## Calculated formation energy and volume per atom of crystals that contain vanadium

Calculated values of the formation energy and volume per atom are reported here for 17 crystals that contain vanadium. All calculations used LDA as implemented in CP2K 2026.2.

```
crystal	structure	formation energy (eV/atom)	volume per atom (Å³)
VMoGe4	Cmme	-0.18	14.23
VSnS4	C2/m	-0.70	18.60
Ti5VN6	C2/m	-2.14	8.94
YVO4	I4_1/a	-3.33	11.26
V2SiS2N2	P-6m2	-1.21	11.11
TiVMo2Te8	Pm	-0.33	24.33
VAlGe2	R3m	0.36	17.43
TiVCN	P4/mmm	-1.27	8.88
VBiSe4	Cmcm	-0.23	27.67
V6Bi3Sb	R3m	0.09	17.84
V6BiSb3	R3m	-0.06	17.26
V3Ga3N8	P-6	-0.78	12.62
VCrAs2	Pmc2_1	-0.39	13.83
VMoSi4	Cmme	-0.50	12.69
V2Cd2O7	C2/m	-2.13	13.61
VP	NiAs type	-0.95	12.66
VMoSi2Ge2	Aem2	-0.31	13.46
```

As a rule, though not without exception, the crystals with a higher formation energy also show a larger volume per atom. The tendency does not hold for VMoGe4 compared with VSnS4. Although the formation energy of VMoGe4 is higher, -0.18 eV/atom as opposed to -0.70 eV/atom, its volume per atom of 14.23 Å³ is smaller than the 18.60 Å³ of VSnS4. The comparison of VAlGe2 with VBiSe4 yields a further exception. Of the two, VAlGe2 has the higher formation energy, 0.36 eV/atom as opposed to -0.23 eV/atom. Its volume per atom, however, is smaller: 17.43 Å³ for VAlGe2 against 27.67 Å³ for VBiSe4. For the 3 crystals that contain germanium, the formation energy averages -0.04 eV/atom. The remaining crystals average -0.99 eV/atom.